The mean nearest-neighbour distance and density of 16 crystals that contain lanthanum were computed in UPET at the PET-OMat-S level and are listed here. Unlike the other columns, the mean atomic mass follows directly from the formula.

| crystal | structure | mean nearest-neighbour distance (Å) | density (g/cm³) | mean atomic mass (u) |
|---|---|---|---|---|
| LaCe2Ir9 | R3m | 2.76 | 16.2 | 179 |
| LaPt2B2C | I4/mmm | 1.97 | 11.5 | 94 |
| La2InAu2Ge | P3m1 | 2.90 | 9.4 | 143 |
| La2CuRhSb4 | P-4m2 | 2.95 | 7.6 | 116 |
| LaTlCdMoO6 | F-43m | 2.15 | 7.5 | 65 |
| La2CdNiSb4 | P-4m2 | 3.01 | 7.4 | 117 |
| LiLa4AuO8 | Cmmm | 2.24 | 7.0 | 63 |
| La7Pd3 | P6_3mc | 3.02 | 6.9 | 129 |
| La3Al2BiO9 | P4/mmm | 2.11 | 6.8 | 55 |
| LaFeO3 | R-3c | 2.10 | 6.4 | 49 |
| LaYAl2O6 | P4/mmm | 2.03 | 5.9 | 38 |
| La5Si3 | I4/mcm | 3.01 | 5.8 | 97 |
| La2Se3 | P-3m1 | 3.01 | 5.6 | 103 |
| LaAsP2 | C2/m | 2.50 | 5.3 | 69 |
| LaFeAs2O6 | R3m | 1.90 | 4.2 | 44 |
| K2LiLaCl6 | Fm-3m | 2.82 | 2.4 | 44 |

At 3.02 Å, the mean nearest-neighbour distance of La7Pd3 is the largest in the set, and at 1.90 Å, that of LaFeAs2O6 is the smallest. Where the mean nearest-neighbour distance is larger, the mean atomic mass is usually higher too. Compare K2LiLaCl6 with LaPt2B2C: the mean nearest-neighbour distance is 2.82 Å against 1.97 Å, while the mean atomic mass is 44 u against 94 u, so K2LiLaCl6 has the lower mean atomic mass despite the larger mean nearest-neighbour distance.